Using Quantum ESPRESSO with PBE+D2, we calculated the mean nearest-neighbour distance and density of 16 crystals that contain silicon. Here are the numbers. The mean atomic mass is not a calculated result. It follows directly from the formula.

| crystal | structure | mean nearest-neighbour distance (Å) | mean atomic mass (u) | density (g/cm³) |
|---|---|---|---|---|
| SiO2 | P6_222 | 1.618 | 20 | 2.4 |
| SiO2 | P3_221 | 1.623 | 20 | 2.7 |
| SiO2 | Ima2 | 1.620 | 20 | 1.9 |
| SiO2 | Fd-3m | 1.615 | 20 | 1.9 |
| Si3N4 | P6_3/m | 1.738 | 20 | 3.2 |
| SiC | zinc blende | 1.885 | 20 | 3.2 |
| ZnSiN2 | R3m | 1.783 | 30 | 4.8 |
| Si2GeC | P-4m2 | 2.064 | 35 | 3.9 |
| SiGe | zinc blende | 2.386 | 50 | 4.0 |
| MoSi2 | P6_222 | 2.555 | 51 | 6.4 |
| MoSi2 | P6/mmm | 2.508 | 51 | 6.2 |
| MoSi2 | I4/mmm | 2.583 | 51 | 6.3 |
| MoSi2 | fluorite | 2.504 | 51 | 5.2 |
| Si3As4 | P6_3/m | 2.391 | 55 | 3.7 |
| ZrSi | zinc blende | 2.599 | 60 | 3.7 |
| ZrSi | Pnma | 2.586 | 60 | 5.7 |

Looking at the mean nearest-neighbour distance, ZrSi (zinc blende) comes out on top with 2.599 Å, and SiO2 (Fd-3m) comes last with 1.615 Å. On the whole, the mean nearest-neighbour distance goes up with the mean atomic mass: where the mean atomic mass is higher, the mean nearest-neighbour distance is mostly larger too. The trend does not hold for Si3As4 and MoSi2 (P6_222). The mean atomic mass is 55 u for Si3As4 and 51 u for MoSi2 (P6_222), while the mean nearest-neighbour distance is 2.391 Å for Si3As4, which is smaller than the 2.555 Å of MoSi2 (P6_222).